# Indium-doped crystals compared by substitution energy, change in volume per atom, distance to the site's neighbours and density of states near the Fermi level

The table lists the substitution energy, change in volume per atom, distance to the site's neighbours and density of states near the Fermi level of 16 indium-doped crystals, all calculated with HSE06 in the unnamed plane-wave code.

| crystal | crystal structure | defect | substitution energy (eV) | change in volume (%) | mean distance to neighbours (Å) | DOS within 0.4 eV of the Fermi level (states/eV per atom) |
|---|---|---|---|---|---|---|
| MoP | WC type | In-doped, cell of 36 atoms | 4.555 | 2.126 | 2.5873 | 0.3 |
| ScS | rock salt | In-doped, cell of 54 atoms | 3.771 | 1.994 | 2.7846 | 0.4 |
| AlCo | CsCl type | In-doped, cell of 32 atoms | 2.458 | 2.160 | 2.5135 | 0.3 |
| RuSi | CsCl type | In-doped, cell of 32 atoms | 2.085 | 1.976 | 2.6196 | 0.1 |
| CoPtO2 | R-3m | In-doped, cell of 28 atoms | 1.353 | 4.326 | 2.0843 | 0.1 |
| TaGe2 | P6_222 | In-doped, cell of 27 atoms | 0.861 | 1.477 | 2.8484 | 0.3 |
| Sr2AlGa3Au4 | C222 | In-doped, cell of 30 atoms | 0.805 | 1.540 | 2.7974 | 0.4 |
| Sc4GaPt3 | R-3m | In-doped, cell of 32 atoms | 0.471 | 1.049 | 3.0659 | 0.4 |
| Ir5Sn7 | I4mm | In-doped, cell of 36 atoms | 0.399 | 0.050 | 2.7775 | 0.3 |
| Ti3AlC | Pm-3m | In-doped, cell of 35 atoms | 0.168 | 0.624 | 2.9914 | 0.5 |
| IrSn2 | fluorite | In-doped, cell of 24 atoms | 0.142 | 0.179 | 2.7871 | 0.4 |
| PdSe2 | Pa-3 | In-doped, cell of 24 atoms | 0.056 | 3.362 | 2.7929 | 0.4 |
| RhSn2 | I4/mcm | In-doped, cell of 24 atoms | -0.058 | 0.021 | 3.2148 | 0.3 |
| Ag4SnBi | F-43m | In-doped, cell of 24 atoms | -0.141 | -1.310 | 3.3288 | 0.3 |
| AgAu3 | I4/mmm | In-doped, cell of 32 atoms | -0.552 | 0.641 | 2.9389 | 0.2 |
| Ba2IrO4 | I4/mmm | In-doped, cell of 35 atoms | -2.623 | 2.273 | 2.1362 | 0.2 |

- In most pairs of crystals, the one with the larger distance to the site's neighbours has the smaller change in volume per atom.
- In-doped TaGe2 and In-doped Ir5Sn7 go against this tendency. In-doped TaGe2 has the larger distance to the site's neighbours (2.8484 Å against 2.7775 Å), yet its change in volume per atom, 1.477 %, is larger than that of In-doped Ir5Sn7, 0.050 %.
- The change in volume per atom spans from -1.310 % for In-doped Ag4SnBi to 4.326 % for In-doped CoPtO2.

Energies below refer to neutral defects, with atoms added or removed by exchange with the pure elements.